This table covers 14 point defects in crystals that contain fluorine. Their change in volume per atom and distance to the site's neighbours were obtained from calculations with r2SCAN in the unnamed plane-wave code.

| crystal | crystal structure | defect | change in volume (%) | mean distance to neighbours (Å) |
|---|---|---|---|---|
| MnF2 | P4_2/mnm | Bi-doped, cell of 24 atoms | 5.65 | 2.4118 |
| MgCrF6 | R-3 | In-doped, cell of 32 atoms | 4.39 | 2.0612 |
| MgRhF6 | R-3 | Bi-doped, cell of 32 atoms | 3.99 | 2.1215 |
| CaF2 | fluorite | 6.25% K | 1.97 | 2.5618 |
| RbMgF3 | cubic perovskite | 12.5% Sr | 1.82 | 2.7565 |
| InF3 | R-3c | 12.5% Sn | 1.52 | 2.0732 |
| Ta2F | Fmmm | S-doped, cell of 36 atoms | 1.17 | 2.2815 |
| KNaMg2F6 | P4/mmm | Rb-doped, cell of 40 atoms | 0.83 | 2.8492 |
| KBe2BO3F2 | R32 | N-doped, cell of 36 atoms | 0.76 | 1.4357 |
| CdPtF6 | R-3 | Au-doped, cell of 32 atoms | 0.04 | 2.2676 |
| SrCuSeF | P4/nmm | 12.5% Na | −0.13 | 2.3318 |
| CsAgF3 | I4/mcm | Ba-doped, cell of 30 atoms | −0.59 | 2.9573 |
| Ag2F | CdI2 type | 11.1% H | −0.75 | 2.3134 |
| AgBF5 | P4/n | 10% O | −1.72 | 1.9644 |

The change in volume per atom does not follow the distance to the site's neighbours in any evident manner here.